Results for crystals of three elements: Poisson's ratio and elastic constant C33

This table holds calculated Poisson's ratio and elastic constant C33 for 18 crystals of three elements. The method was PET-OMAD-S, run in UPET 0.3.1. The mean atomic mass comes from the formula alone. No calculation is needed for it.

| crystal | structure | Poisson's ratio | mean atomic mass (u) | C33 (GPa) |
|---|---|---|---|---|
| AgHF2 | R-3m | 0.4620 | 36.7 | 74.5 |
| Hg2TeS | P3m1 | 0.4177 | 140.2 | 81.5 |
| Ca2CdH6 | I4/mmm | 0.3926 | 22.1 | 65.3 |
| Hf3Si3N8 | P31c | 0.3904 | 52.3 | 279.5 |
| Cd3TeS2 | I-4m2 | 0.3733 | 88.2 | 61.0 |
| Ga2TeS | R-3m | 0.3631 | 74.8 | 87.4 |
| ZrSF2 | P4/mmm | 0.3048 | 40.3 | 317.2 |
| In2AsP | I-42d | 0.2923 | 83.9 | 83.5 |
| SnPb4Te5 | I4/mmm | 0.2872 | 158.6 | 117.4 |
| Sr2HgH6 | I4/mmm | 0.2816 | 42.4 | 59.8 |
| LaMg4Si3 | P4/mmm | 0.2754 | 40.0 | 89.9 |
| HgAl2Se4 | I-4 | 0.2682 | 81.5 | 52.9 |
| K2Na3Cl5 | I4/mmm | 0.2644 | 32.4 | 47.6 |
| LiBS2 | I-42d | 0.2551 | 20.5 | 83.0 |
| KHgAs | P6_3/mmc | 0.2500 | 104.9 | 26.1 |
| Na2HgO2 | I4/mmm | 0.2417 | 55.7 | 170.8 |
| TiSiSe | P4/nmm | 0.2265 | 51.6 | 152.2 |
| LiAsF6 | R-3 | 0.1363 | 24.5 | 50.5 |

AgHF2 has the highest Poisson's ratio in the table, at 0.4620. LiAsF6 has the lowest, at 0.1363. The elastic constant C33 and the Poisson's ratio are not clearly related here. The mean Poisson's ratio is 0.2262 for the 3 crystals that contain arsenic. It is 0.3203 for the remaining ones.